For 9 films with (100) faces, the mean nearest-neighbour distance, work function, density of states near the Fermi level and surface energy were calculated in the unnamed code with r2SCAN. The results are tabulated here.

| crystal | crystal structure | film | mean nearest-neighbour distance (Å) | work function (eV) | DOS within 0.2 eV of the Fermi level (states/eV per atom) | surface energy (J/m²) |
|---|---|---|---|---|---|---|
| LaCuAuGe2(100) | I-4m2 | 10.7 Å | 2.6453 | 3.981 | 0.375 | 1.24 |
| ZrSi(100) | Pnma | 13.9 Å | 2.5796 | 2.550 | 0.481 | 2.46 |
| YCu2(100) | Imma | 8.5 Å | 2.5720 | 3.671 | 0.587 | 1.44 |
| AlCuAg(100) | Imm2 | 7.6 Å | 2.5489 | 4.164 | 0.242 | 1.42 |
| ZrPd7As2(100) | I4/mmm | 8.1 Å | 2.5479 | 4.527 | 0.453 | 1.33 |
| NiPdSi2(100) | Pmn2_1 | 11.9 Å | 2.3016 | 4.727 | 0.368 | 1.63 |
| Hf4N3(100) | I4/mmm | 9.0 Å | 2.1998 | 2.825 | 0.547 | 1.71 |
| HfTaNbC3(100) | Imm2 | 9.5 Å | 2.1605 | 3.722 | 0.301 | 3.54 |
| NbWO4(100) | Cmmm | 7.0 Å | 1.9386 | 5.322 | 0.698 | 1.52 |

In this set, the mean nearest-neighbour distance is no guide to the density of states near the Fermi level.